The values of bulk modulus and mean nearest-neighbour distance in this table are calculated, not measured. They come from PET-OMat-S runs in UPET for 13 crystals of space group I4/mmm. Mean atomic masses are taken from the formulas.

| crystal | bulk modulus (GPa) | mean atomic mass (u) | mean nearest-neighbour distance (Å) |
|---|---|---|---|
| Hf2TiC3 | 231.9 | 73.48 | 2.22 |
| Ti2Nb2CN3 | 275.7 | 41.95 | 2.16 |
| Co5Pd3N2 | 187.0 | 64.19 | 2.08 |
| Li6VBr4Cl4 | 23.9 | 36.93 | 2.58 |
| Ag5Pd3 | 113.5 | 107.33 | 2.86 |
| CdPb4Se5 | 41.6 | 133.61 | 2.94 |
| Na6SeS2 | 24.0 | 31.23 | 2.87 |
| HfTaGe | 157.6 | 144.02 | 2.75 |
| Te5Se3 | 58.4 | 109.36 | 3.01 |
| YSc4N5 | 181.6 | 33.88 | 2.23 |
| Mn2Fe2Ni3Pt9 | 158.8 | 134.59 | 2.67 |
| Li4MgBi3 | 33.7 | 84.88 | 3.16 |
| Ti2TaNbAl4Ru8 | 214.7 | 80.38 | 2.65 |

Ti2Nb2CN3 has the highest bulk modulus in the table, at 275.7 GPa. Li6VBr4Cl4 has the lowest, at 23.9 GPa. Where the bulk modulus is higher, the mean nearest-neighbour distance is mostly smaller. Ag5Pd3 has a higher bulk modulus than Li6VBr4Cl4, at 113.5 GPa against 23.9 GPa. Yet its mean nearest-neighbour distance is larger, at 2.86 Å against 2.58 Å. The 3 crystals that contain titanium have a mean bulk modulus of 240.8 GPa. The others have a mean of 98.0 GPa.

Not every crystal here is known to be makeable. Some of them exist only as calculations.